The defect formation energy, outward shift of the neighbours and maximum shift of a host atom of titanium vacancies

Below you will find 11 titanium vacancies, each with its defect formation energy, outward shift of the neighbours and maximum shift of a host atom. These numbers were calculated, not measured: the method is MACE-MPA-0, and the program is MACE 0.3.16.

| crystal | crystal structure | defect | defect formation energy (eV) | mean outward shift of neighbours (Å) | max. shift of a host atom (Å) |
|---|---|---|---|---|---|
| ZrTi3O8 | P2 | Ti vacancy (site 1 of 3), cell of 23 atoms | 14.70 | 0.2 | 0.4 |
| BaTiO3 | Amm2 | Ti vacancy, cell of 29 atoms | 13.47 | 0.2 | 0.4 |
| HfTi2NbO8 | Cmm2 | Ti vacancy (site 2 of 2), cell of 23 atoms | 8.83 | 0.2 | 0.3 |
| Ti2CN | P4/mmm | Ti vacancy (next to 4 C and 2 N), cell of 31 atoms | 6.43 | 0.0 | 0.1 |
| Ti8C5 | R-3m | Ti vacancy (4-fold site), cell of 25 atoms | 5.15 | 0.1 | 0.1 |
| TiO2 | P4_2/mnm | Ti vacancy, cell of 47 atoms | 3.30 | 0.2 | 0.2 |
| ZrHfTiN3 | P3m1 | Ti vacancy, cell of 23 atoms | 3.03 | 0.1 | 0.1 |
| TiWN | P3m1 | Ti vacancy, cell of 26 atoms | 3.01 | 0.0 | 0.1 |
| TiAl6W | P4/mmm | Ti vacancy, cell of 31 atoms | 2.72 | 0.0 | 0.2 |
| Ti3Co3SiGe2 | P-6 | Ti vacancy, cell of 26 atoms | 2.68 | 0.0 | 0.5 |
| Ti3MoSi4 | Pm | Ti vacancy (site 1 of 3), cell of 31 atoms | 2.60 | −0.1 | 0.2 |

The highest defect formation energy belongs to the Ti vacancy in ZrTi3O8 (14.70 eV), and the lowest to the Ti vacancy in Ti3MoSi4 (2.60 eV). As a general tendency, the defect formation energy is higher where the outward shift of the neighbours is larger. The Ti vacancy in ZrHfTiN3 and the Ti vacancy in Ti2CN go against this. With 0.1 Å, the Ti vacancy in ZrHfTiN3 has the larger outward shift of the neighbours (for the Ti vacancy in Ti2CN it is 0.0 Å), but the defect formation energy of the Ti vacancy in ZrHfTiN3, 3.03 eV, is lower than that of the Ti vacancy in Ti2CN, 6.43 eV. Averaged over the 4 crystals that contain oxygen, the defect formation energy is 10.07 eV. Over all the others, it is 3.66 eV.

The defect energies are for neutral defects, with atoms exchanged with the pure elements.